## Calculated defect formation energy and outward shift of the neighbours of point defects in crystals that contain aluminium

In this section I turn to 9 point defects in crystals that contain aluminium. Their defect formation energy and outward shift of the neighbours, as listed below, come from calculations with MACE-MPA-0 that I carried out in MACE 0.3.16.

```
crystal     crystal structure                                                defect  defect formation energy (eV)  mean outward shift of neighbours (Å)
Al3Ga2InN6               P3m1            Ga vacancy (site 1 of 2), cell of 35 atoms                           6.2                                  0.22
Sc3AlGa2N6                 Cm            Sc vacancy (site 1 of 3), cell of 35 atoms                           7.2                                  0.16
Al2CoNi                P4/mmm                          Al vacancy, cell of 31 atoms                           2.7                                 -0.02
GaAlN2                   R-3m                   Al-on-Ga antisite, cell of 28 atoms                          -2.5                                 -0.04
AlFe3                   Fm-3m  Fe vacancy (next to 4 Al and 4 Fe), cell of 31 atoms                           0.9                                 -0.06
Al2AsP                   R-3m                    P-on-Al antisite, cell of 52 atoms                           1.2                                 -0.08
Th2AlH4                I4/mcm                          Al vacancy, cell of 41 atoms                           1.4                                 -0.10
Al2SbAs                  P3m1     As-on-Sb antisite (site 3 of 3), cell of 48 atoms                          -0.7                                 -0.15
InAlN2                  I-42d                   Al-on-In antisite, cell of 32 atoms                          -2.6                                 -0.20
```

The highest defect formation energy in the table belongs to the Sc vacancy in Sc3AlGa2N6 and the lowest to the Al-on-In antisite in InAlN2. A higher defect formation energy goes, in most cases, with a larger outward shift of the neighbours. A counterexample: the Al vacancy in Th2AlH4 (defect formation energy 1.4 eV, outward shift of the neighbours -0.10 Å) and the Al-on-Ga antisite in GaAlN2 (defect formation energy -2.5 eV, outward shift of the neighbours -0.04 Å). The defect formation energy of the Al vacancy in Th2AlH4 is higher, yet its outward shift of the neighbours is smaller. Averaged over the 3 crystals that contain gallium, the defect formation energy is 3.6 eV. For the remaining crystals the mean is 0.5 eV.

I treat all defects as neutral, and I give their energies for atoms exchanged with the pure elements.